Calculations with WC in Quantum ESPRESSO give the maximum atomic spin moment and maximum gap near the Fermi level of the 10 point defects in crystals that contain oxygen shown in the table. Before the calculations, each structure was relaxed using PBEsol.

```
crystal,crystal structure,defect,max. spin moment of an atom (μB),max. gap near the Fermi level (eV)
Ca6PtO8,Fm-3m,"O vacancy (6-fold site), cell of 29 atoms",0.000,1.506
HfO2,P2_1/c,12.5% F,0.080,3.498
Sr2TiO4,Immm,"Sr vacancy, −0.75% biaxial strain in the (100) plane, cell of 34 atoms",0.192,2.120
Ta3NbO10,Amm2,"Nb interstitial, cell of 29 atoms",0.328,2.127
LiCoO2,R-3m,"Co vacancy, cell of 27 atoms",0.346,0.629
Ga2O3,C2/m,25% Hg,0.420,0.916
MgZnO2,P4/mmm,"F interstitial, cell of 33 atoms",0.565,1.029
Na2SeO3,P321,"Se vacancy, cell of 35 atoms",0.566,1.832
Ta2O5,Cmmm,10% N,0.578,0.804
Li2MgMn3O8,R-3m,"O vacancy (next to 1 Li and 3 Mn), cell of 27 atoms",2.427,0.332
```

In general, the larger the maximum atomic spin moment, the smaller the maximum gap near the Fermi level, although the trend is not strict. An exception: the Nb interstitial in Ta3NbO10 has a larger maximum atomic spin moment than the O vacancy in Ca6PtO8 (0.328 μB and 0.000 μB), but the maximum gap near the Fermi level of the Nb interstitial in Ta3NbO10, 2.127 eV, is larger than that of the O vacancy in Ca6PtO8, 1.506 eV. Reading down the maximum atomic spin moment column, the largest value is that of the O vacancy in Li2MgMn3O8, 2.427 μB, and the smallest value is that of the O vacancy in Ca6PtO8, 0.000 μB.